## Longitudinal speed of sound and Poisson's ratio for crystals of space group C2/m

The table lists the longitudinal speed of sound and Poisson's ratio of 10 crystals of space group C2/m, calculated with r2SCAN in the unnamed plane-wave code.

| crystal | longitudinal speed of sound (km/s) | Poisson's ratio |
|---|---|---|
| NbWSi4 | 7.51 | 0.1709 |
| MoP2 | 7.70 | 0.2236 |
| Ti2Co3PtIr2 | 5.94 | 0.2524 |
| GeSn3O8 | 7.26 | 0.2859 |
| NbW4Mo | 5.47 | 0.2899 |
| CdPbS2 | 3.89 | 0.3091 |
| Co8BC3 | 6.49 | 0.3383 |
| TiO2 | 8.83 | 0.3480 |
| NbO2 | 7.16 | 0.3533 |
| Sc2InCu3O6 | 6.25 | 0.3635 |

At the two ends of the Poisson's ratio range are Sc2InCu3O6, with 0.3635, and NbWSi4, with 0.1709. The Poisson's ratio varies without a clear pattern when the crystals are ordered by longitudinal speed of sound. The 4 crystals that contain oxygen have a mean Poisson's ratio of 0.3377, the others one of 0.2640.